Here we look at 14 crystals that contain iodine. For each one, the table gives the density and formation energy, calculated with PBEsol using VASP. A word of caution: whether all of these crystals can be made is not something these calculations can show. Some of them are only on paper.

\begin{tabular}{lrr}
\hline
crystal & density (g/cm³) & formation energy (eV/atom) \\
\hline
Ca4I5Br3 (Cm) & 3.9 & -1.9285 \\
CsRb3I4 (Pm-3m) & 3.7 & -1.6496 \\
Sr2TiI2N2 (I4/mmm) & 5.2 & -1.4815 \\
Ba2NaTlI6 (P4/mmm) & 3.6 & -1.3349 \\
CsSnIBr2 (Amm2) & 4.4 & -1.2799 \\
CsRbPb2I6 (Pmn2\_1) & 5.4 & -1.1894 \\
BaCaIN (Pmm2) & 4.1 & -1.0615 \\
Cs2GeSnI6 (P4/mmm) & 4.7 & -1.0497 \\
Rb2Au2I3Cl3 (P1) & 5.1 & -0.9485 \\
La2Cu2I (P-6m2) & 6.8 & -0.6535 \\
InIO3 (P6\_3) & 6.3 & -0.5336 \\
MnSbSe2I (C2/m) & 5.9 & -0.3740 \\
Au2PTe3I2 (Pm) & 7.8 & -0.1104 \\
Pt3Sn2IN (R3m) & 11.1 & 0.0162 \\
\hline
\end{tabular}

Crystals with a higher formation energy mostly have a higher density as well. Here is one case that does not fit: the formation energy is -1.0615 eV/atom for BaCaIN and -1.4815 eV/atom for Sr2TiI2N2, while the density is 4.1 g/cm³ for BaCaIN and 5.2 g/cm³ for Sr2TiI2N2, so BaCaIN has the lower density of the two. Ba2NaTlI6 and Ca4I5Br3 are another exception: Ba2NaTlI6 has the higher formation energy (-1.3349 eV/atom against -1.9285 eV/atom), yet its density is lower than that of Ca4I5Br3 (3.6 g/cm³ against 3.9 g/cm³).